The values in this table are calculated minimum optical phonon frequency and birefringence for 6 crystals of three elements, obtained with PBE as implemented in the unnamed code.

| crystal | structure | min. optical phonon at Γ (cm⁻¹) | birefringence, extraordinary less ordinary index |
|---|---|---|---|
| LiAgF2 | R-3m | 88.79 | -0.25 |
| VCu3S4 | P-43m | 91.40 | 0.00 |
| BaClF | P4/nmm | 75.84 | -0.01 |
| YCuO2 | P6_3/mmc | 39.59 | -0.12 |
| Tl2SnCl6 | Fm-3m | -35.53 | 0.00 |
| HfSnO4 | I4_1/amd | 75.03 | 0.22 |

The birefringence is highest for HfSnO4 (0.22) and lowest for LiAgF2 (-0.25). Within this table, the birefringence does not follow the minimum optical phonon frequency in any clear way. In this table, a negative phonon frequency stands for an imaginary one and indicates that the structure is unstable as given.